The table lists the gap between filled and empty levels and maximum atomic spin moment of 7 point defects in crystals that contain hafnium, as calculated with WC in SIESTA. The geometries were taken from an earlier relaxation with PBEsol.

| crystal | crystal structure | defect | gap between filled and empty levels (eV) | max. spin moment of an atom (μB) |
|---|---|---|---|---|
| Ba2HfTiO6 | Pmm2 | 16.7% N | 0.00 | 0.6 |
| HfTi3O8 | Cmmm | Ti vacancy (site 1 of 2), cell of 23 atoms | 0.00 | 0.5 |
| Hf2TiVO8 | Pm | F-doped, cell of 24 atoms | 0.10 | 1.5 |
| Zr3HfO8 | Amm2 | Zr vacancy (site 1 of 2), cell of 23 atoms | 0.15 | 0.7 |
| ZrHf3O8 | Amm2 | Hf vacancy (site 1 of 2), cell of 23 atoms | 0.15 | 0.7 |
| HfO2 | P4_2/nmc | Hf vacancy, +3% biaxial strain in the (001) plane, cell of 23 atoms | 0.24 | 0.6 |
| HfSi3O8 | C2/m | 12.5% N | 0.49 | 0.6 |

The mean gap between filled and empty levels is 0.03 eV among the 3 crystals that contain titanium and 0.26 eV among the others. No consistent connection is found here between maximum atomic spin moment and gap between filled and empty levels.